The table lists effective electron mass and effective hole mass for 18 crystals of space group Cm that contain nitrogen. All values were calculated with PBEsol in VASP.

```
crystal	electron mass (mₑ)	hole mass (mₑ)
Al2InN3	0.22	0.559
HfTiW2N4O4	0.52	1.779
Ga2InN3	0.09	0.279
Sc2GaN3	0.62	0.457
ScGa5N6	0.21	1.240
ScAl2Ga3N6	0.25	1.524
Y3AlGa2N6	0.25	2.197
YAl2Ga4InN8	0.18	2.277
Al2Ga9InN12	0.18	0.451
ScAlN2	0.22	0.324
Al2PN	0.25	0.440
Al3InN4	0.24	0.622
Zr3Hf3S2N6O	0.56	0.578
YSc3AlInN6	0.37	0.587
YGaN2	0.23	0.657
AlIn3B2N6	0.21	0.386
YSc2Al3N6	0.34	0.527
YSc3Ga2N6	0.30	0.848
```

The largest effective electron mass in the table belongs to Sc2GaN3. The smallest belongs to Ga2InN3. Knowing the effective electron mass of a crystal here does not help to guess its effective hole mass. 7 crystals here contain indium. Their mean effective electron mass is 0.21 mₑ. For the others, it is 0.34 mₑ.